Computed shear modulus, longitudinal speed of sound and density of crystals that contain tin

The table below lists the shear modulus, longitudinal speed of sound and density of 12 crystals that contain tin, calculated with MACE-MPA-0 in MACE 0.3.16.

```
crystal                 shear modulus (GPa)  longitudinal speed of sound (km/s)  density (g/cm³)
YMn6Si2Ge2Sn2 (P6/mmm)                 78.0                               5.559            7.116
SiGeSn2O8 (Imm2)                       94.0                               7.254            6.011
SiSn (wurtzite)                        26.7                               4.783            4.452
ZnSnPb2Te4 (P2/m)                      14.0                               2.844            7.250
AuPdSn4Bi4 (C2)                         9.6                               2.006            9.562
CoAgAu2Sn4 (P2/m)                      23.6                               3.283            9.804
Ag2PdSn (Pm)                           20.5                               3.256            9.967
HfSnO4 (Cmmm)                          92.8                               6.279            7.875
SiGe2SnO8 (C2/c)                      127.9                               8.096            5.849
Sr4TiSnO8 (C2/m)                       60.1                               6.124            5.235
SrAl2SnO6 (R3)                         80.1                               6.994            5.315
HfSiGeSnO8 (P2)                        69.9                               6.474            7.061
```

The highest longitudinal speed of sound in the table belonged to SiGe2SnO8, at 8.096 km/s, and the lowest to AuPdSn4Bi4, at 2.006 km/s. As a rule, where the shear modulus was higher, the longitudinal speed of sound was higher too. Against the tendency, YMn6Si2Ge2Sn2 shows a higher shear modulus than Sr4TiSnO8 (78.0 GPa vs. 60.1 GPa), while its longitudinal speed of sound is lower (5.559 km/s vs. 6.124 km/s). Averaged over the 6 crystals that contain oxygen, the longitudinal speed of sound was 6.870 km/s. For the rest it was 3.622 km/s.